This table summarises the minimum direct gap, effective electron mass and effective hole mass of 7 crystals of space group P-3m1. The values are not measured but were calculated with GLLB-SC in GPAW. The geometries were not optimised in this step, having previously been relaxed with r2SCAN+D3(BJ). Unlike the other quantities, the mean atomic mass is not calculated but derived from the chemical formula.

\begin{tabular}{lrrrr}
\hline
crystal & minimum direct gap (eV) & electron mass (mₑ) & mean atomic mass (u) & hole mass (mₑ) \\
\hline
In4SeS3 & 1.6 & 0.17 & 79.30 & 0.349 \\
SiSn3Se4S4 & 1.5 & 0.44 & 69.03 & 0.549 \\
ZrSn3Se4S4 & 1.8 & 0.50 & 74.29 & 0.599 \\
MgH2O2 & 8.4 & 0.51 & 11.66 & 1.767 \\
HfSn2S6 & 2.7 & 0.54 & 67.59 & 1.192 \\
CaH2O2 & 8.3 & 0.56 & 14.82 & 1.681 \\
GeSn3Se4S4 & 0.9 & 0.63 & 72.74 & 0.556 \\
\hline
\end{tabular}

The minimum direct gap and the effective hole mass rise together in most cases, though not in every pair of crystals. In4SeS3 departs from this trend. Its minimum direct gap is larger than that of GeSn3Se4S4 (1.6 eV against 0.9 eV), yet its effective hole mass is smaller (0.349 mₑ against 0.556 mₑ). MgH2O2 stands at the upper end of the range, with a minimum direct gap of 8.4 eV, and GeSn3Se4S4 at the lower end, with 0.9 eV.